# Volume per atom and elastic constant C33 for a set of crystals that contain nitrogen

Using UPET 0.3.1 with PET-OMat-S, volume per atom and elastic constant C33 were computed for 8 crystals that contain nitrogen, and these values make up the table below. Only the mean atomic mass was obtained without calculation, simply from the formula.

```json
[
  {"crystal": "Al2GaB2N5", "structure": "R3m", "volume per atom (Å³)": 9.010, "mean atomic mass (u)": 21.5, "C33 (GPa)": 592},
  {"crystal": "AlMoN2", "structure": "P6_3/mmc", "volume per atom (Å³)": 9.465, "mean atomic mass (u)": 37.7, "C33 (GPa)": 766},
  {"crystal": "TiTaCrN3", "structure": "P-3m1", "volume per atom (Å³)": 9.708, "mean atomic mass (u)": 53.8, "C33 (GPa)": 319},
  {"crystal": "Ta2Nb2CrN5", "structure": "P-6m2", "volume per atom (Å³)": 10.578, "mean atomic mass (u)": 67.0, "C33 (GPa)": 733},
  {"crystal": "NbMo2CN2", "structure": "P3m1", "volume per atom (Å³)": 10.605, "mean atomic mass (u)": 54.1, "C33 (GPa)": 720},
  {"crystal": "CrW3N4", "structure": "P3m1", "volume per atom (Å³)": 11.550, "mean atomic mass (u)": 82.4, "C33 (GPa)": 486},
  {"crystal": "YScInN3", "structure": "P3m1", "volume per atom (Å³)": 13.073, "mean atomic mass (u)": 48.5, "C33 (GPa)": 306},
  {"crystal": "MoBiN3", "structure": "P4mm", "volume per atom (Å³)": 14.691, "mean atomic mass (u)": 69.4, "C33 (GPa)": 60}
]
```

If the rows are compared pairwise, the one with the larger volume per atom usually has the lower elastic constant C33. Compare Ta2Nb2CrN5 with Al2GaB2N5. With 10.578 Å³ against 9.010 Å³, Ta2Nb2CrN5 has the larger volume per atom, and still its elastic constant C33 is higher: 733 GPa against 592 GPa. Turning to NbMo2CN2 and TiTaCrN3, we meet another exception. The volume per atom is larger for NbMo2CN2 (10.605 Å³) than for TiTaCrN3 (9.708 Å³), yet the elastic constant C33 of NbMo2CN2 is higher, at 720 GPa compared with 319 GPa for TiTaCrN3. The elastic constant C33 ranges from 60 GPa for MoBiN3 up to 766 GPa for AlMoN2.